# The maximum shift of a host atom and outward shift of the neighbours of point defects in crystals that contain phosphorus

Each of the 12 point defects in crystals that contain phosphorus below appears with its maximum shift of a host atom and outward shift of the neighbours. The values come from calculations with GFN1-xTB in tblite 0.8.0.

| crystal | crystal structure | defect | max. shift of a host atom (Å) | mean outward shift of neighbours (Å) |
|---|---|---|---|---|
| Al6AsP5 | P-4m2 | P-on-As antisite, cell of 48 atoms | 0.052 | −0.052 |
| In3AsP2 | I-4m2 | In vacancy (next to 4 P), cell of 29 atoms | 0.079 | −0.042 |
| B3PN2 | Cm | B vacancy (site 1 of 6), cell of 35 atoms | 0.296 | 0.057 |
| Al2GaAsP2 | Imm2 | Ga-on-Al antisite, cell of 30 atoms | 0.073 | 0.064 |
| Al2GaAs2P | P3m1 | As-on-Al antisite (next to 3 As and 1 P), cell of 24 atoms | 0.287 | 0.199 |
| B5AsP2N2 | Cm | P-on-B antisite (site 3 of 5), cell of 40 atoms | 0.412 | 0.199 |
| In3As2P | I-4m2 | In-on-P antisite, −1.5% biaxial strain in the (001) plane, cell of 30 atoms | 0.425 | 0.219 |
| B2PN | R3m | B vacancy (next to 3 N and 1 P), cell of 27 atoms | 0.397 | 0.219 |
| Al3BAs2P2 | P3m1 | As-on-Al antisite (next to 4 As), cell of 32 atoms | 0.320 | 0.228 |
| B4PN3 | P-43m | P-on-N antisite, cell of 64 atoms | 0.237 | 0.237 |
| B2AsP | P-4m2 | As-on-B antisite, cell of 32 atoms | 0.604 | 0.350 |
| Al2Ga3InP6 | Pm | Al vacancy (site 1 of 2), cell of 23 atoms | 0.851 | 0.356 |

A larger outward shift of the neighbours usually goes with a larger maximum shift of a host atom, although the trend is not strict. Compare the P-on-N antisite in B4PN3 with the P-on-B antisite in B5AsP2N2: the outward shift of the neighbours of the P-on-N antisite in B4PN3, 0.237 Å, exceeds that of the P-on-B antisite in B5AsP2N2, 0.199 Å, yet the maximum shift of a host atom of the P-on-N antisite in B4PN3, 0.237 Å, is smaller than the 0.412 Å of the P-on-B antisite in B5AsP2N2. The outward shift of the neighbours ranges from −0.052 Å for the P-on-As antisite in Al6AsP5 to 0.356 Å for the Al vacancy in Al2Ga3InP6.